## Crystals of space group P4mm that contain phosphorus compared by lattice parameter a, elastic constant C13 and Young's modulus

Computed with PET-MAD-S 1.6 (UPET): lattice parameter a, elastic constant C13 and Young's modulus for 6 crystals of space group P4mm that contain phosphorus.

| crystal | a (Å) | C13 (GPa) | Young's modulus (GPa) |
|---|---|---|---|
| Cs2Na2PBr | 5.15 | 9.96 | 22.42 |
| Rb2Na2PBr | 5.09 | 12.12 | 23.35 |
| K2Na2PBr | 4.99 | 12.55 | 22.02 |
| Zr2Ge2PI | 3.66 | 19.82 | 88.52 |
| BaPd2SbP | 4.30 | 43.92 | 62.71 |
| Zr2Ge2PCl | 3.68 | 71.88 | 167.01 |

Crystals with a higher elastic constant C13 mostly have a smaller lattice parameter a. BaPd2SbP and Zr2Ge2PI go against this: BaPd2SbP has the higher elastic constant C13 (43.92 GPa vs 19.82 GPa), yet its lattice parameter a is larger (4.30 Å vs 3.66 Å). In the series K2Na2PBr 4.99 Å, Rb2Na2PBr 5.09 Å, Cs2Na2PBr 5.15 Å, the lattice parameter a increases with every step down the group. Cs2Na2PBr has the largest lattice parameter a (5.15 Å), Zr2Ge2PI the smallest (3.66 Å). The lattice parameter a averages 5.08 Å over the 3 crystals that contain bromine and 3.88 Å over the rest.